## Data for carbon-doped crystals: change in volume per atom, distance to the site's neighbours and substitution energy

This table holds calculated change in volume per atom, distance to the site's neighbours and substitution energy for 11 carbon-doped crystals. I ran the calculations in SevenNet at the SevenNet-0 level.

```
crystal     crystal structure                     defect  change in volume (%)  mean distance to neighbours (Å)  substitution energy (eV)
Al2B3As5                  R3m  C-doped, cell of 30 atoms                  -4.9                             1.77                      1.60
ZrB2                   P6/mmm  C-doped, cell of 24 atoms                  -1.1                             1.77                      1.63
Rh6Sn5B2                P-62m  C-doped, cell of 26 atoms                   0.3                             2.14                      2.24
Sc3InN4                  Cmmm  C-doped, cell of 32 atoms                   0.7                             2.29                      2.62
MgSnN2                    R3m  C-doped, cell of 28 atoms                   0.8                             2.20                      3.08
Mn6Ni16P7               Fm-3m  C-doped, cell of 29 atoms                  -2.7                             2.12                      3.10
YSc2AlN4                 Pmmm  C-doped, cell of 32 atoms                   0.7                             2.22                      3.18
TiSi2Ge3N8                 Pm  C-doped, cell of 42 atoms                   0.8                             1.88                      3.22
YSc4N5                   R-3m  C-doped, cell of 30 atoms                   0.8                             2.29                      3.24
Al2InN3                    Cm  C-doped, cell of 36 atoms                   0.9                             2.03                      3.38
BaGa2H2                 P-3m1  C-doped, cell of 30 atoms                   2.7                             1.93                      3.53
```

- No crystal here has a substitution energy above that of C-doped BaGa2H2 (3.53 eV) or below that of C-doped Al2B3As5 (1.60 eV).
- In most pairs of crystals, the one with the higher substitution energy also has the larger change in volume per atom.
- The tendency does not hold for C-doped Mn6Ni16P7 and C-doped Rh6Sn5B2. The substitution energy of C-doped Mn6Ni16P7 is higher (3.10 eV against 2.24 eV), but its change in volume per atom (-2.7 %) is smaller than that of C-doped Rh6Sn5B2 (0.3 %).
- Compared with C-doped MgSnN2, C-doped YSc2AlN4 is also out of line. Its substitution energy is higher (3.18 eV against 3.08 eV), whereas its change in volume per atom is smaller (0.7 % against 0.8 %).
- With a substitution energy of 1.60 eV for C-doped Al2B3As5 and 1.63 eV for C-doped ZrB2, the two are close in substitution energy. Their change in volume per atom, however, is -4.9 % and -1.1 %.